# Maximum shift of a host atom, defect formation energy and maximum gap near the Fermi level for a set of point defects in crystals that contain indium

Below you will find 16 point defects in crystals that contain indium, together with their maximum shift of a host atom, defect formation energy and maximum gap near the Fermi level. These numbers were calculated using Quantum ESPRESSO 7.5 and PBE.

| crystal | crystal structure | defect | max. shift of a host atom (Å) | defect formation energy (eV) | max. gap near the Fermi level (eV) |
|---|---|---|---|---|---|
| AlGa2InO6 | Cm | In-on-Ga antisite (site 2 of 2), cell of 30 atoms | 0.18 | 1.3 | 2.0 |
| AlGaIn2N4 | I-42m | N vacancy, cell of 31 atoms | 0.18 | 2.3 | 1.3 |
| Al2GaInO6 | R3 | Ga-on-Al antisite (site 2 of 2), cell of 40 atoms | 0.07 | 3.0 | 2.9 |
| Y3Sc4InN8 | Pm | Y-on-Sc antisite (site 3 of 4), cell of 32 atoms | 0.09 | 0.4 | 0.5 |
| YScIn2N4 | R-3m | Y-on-Sc antisite, cell of 32 atoms | 0.06 | 0.2 | 1.8 |
| AlInO3 | R32 | O interstitial, cell of 41 atoms | 0.73 | 1.9 | 2.2 |
| GaInO3 | R32 | Ga-on-In antisite, cell of 40 atoms | 0.17 | −0.6 | 1.4 |
| InAlN2 | Pmn2_1 | Al-on-In antisite, cell of 32 atoms | 0.23 | −2.9 | 1.2 |
| Al2InN3 | Cm | N vacancy (site 5 of 6), cell of 35 atoms | 0.27 | 4.1 | 2.2 |
| YSc2InN4 | I-4m2 | Sc-on-In antisite, cell of 32 atoms | 0.08 | −4.5 | 0.7 |
| Sc3In2N5 | C2/m | Sc-on-In antisite, cell of 30 atoms | 0.09 | −4.5 | 1.1 |
| ScInO3 | P6_3/mmc | In-on-Sc antisite, cell of 30 atoms | 0.06 | 5.0 | 2.1 |
| InHF2 | P4/mmm | H vacancy, cell of 31 atoms | 0.22 | 0.4 | 1.4 |
| AlInCu2O4 | P-3m1 | Al-on-In antisite, cell of 32 atoms | 0.19 | −4.0 | 0.8 |
| AlIn3P4 | Pmm2 | Al-on-In antisite (site 1 of 2), cell of 32 atoms | 0.15 | −0.7 | 1.0 |
| Sc4InN5 | R-3m | N vacancy (site 1 of 3), cell of 29 atoms | 0.11 | 3.4 | 0.6 |

The 6 crystals that contain scandium have a mean maximum shift of a host atom of 0.08 Å, while the rest have a mean of 0.24 Å. In this table, the maximum shift of a host atom and the maximum gap near the Fermi level show no clear relation to each other.

We treat the defects as neutral, and the energies assume that atoms are exchanged with the pure elements.